**Lattice parameter a and density in a set of crystals of space group P-3m1 that contain aluminium**

The following table holds calculated values. It gives the lattice parameter a and density for 7 crystals of space group P-3m1 that contain aluminium. The calculations used MEAM in LAMMPS. The mean atomic mass is not a result of the calculations. It follows from the formula of each crystal.

<table>
<tr><th>crystal</th><th>a (Å)</th><th>density (g/cm³)</th><th>mean atomic mass (u)</th></tr>
<tr><td>Al3Pt2</td><td>4.2601</td><td>9.64</td><td>94.2</td></tr>
<tr><td>TiAl2Ni3</td><td>4.0979</td><td>6.30</td><td>46.3</td></tr>
<tr><td>Al3CoNi2</td><td>4.0815</td><td>5.95</td><td>42.9</td></tr>
<tr><td>TiAl3Ni2</td><td>2.8300</td><td>4.80</td><td>41.0</td></tr>
<tr><td>Al3Ni2</td><td>4.0570</td><td>4.71</td><td>39.7</td></tr>
<tr><td>Al2Ni</td><td>2.7917</td><td>4.43</td><td>37.6</td></tr>
<tr><td>MgAl2</td><td>3.0095</td><td>2.32</td><td>26.1</td></tr>
</table>

No crystal in the table has a lattice parameter a above that of Al3Pt2, which is 4.2601 Å. None has a lattice parameter a below that of Al2Ni, which is 2.7917 Å. Where the density is higher, the lattice parameter a is usually larger too. Compare TiAl3Ni2 with Al3Ni2. The density is higher for TiAl3Ni2 (4.80 g/cm³ against 4.71 g/cm³). The lattice parameter a is smaller for TiAl3Ni2 (2.8300 Å against 4.0570 Å). This runs against the tendency.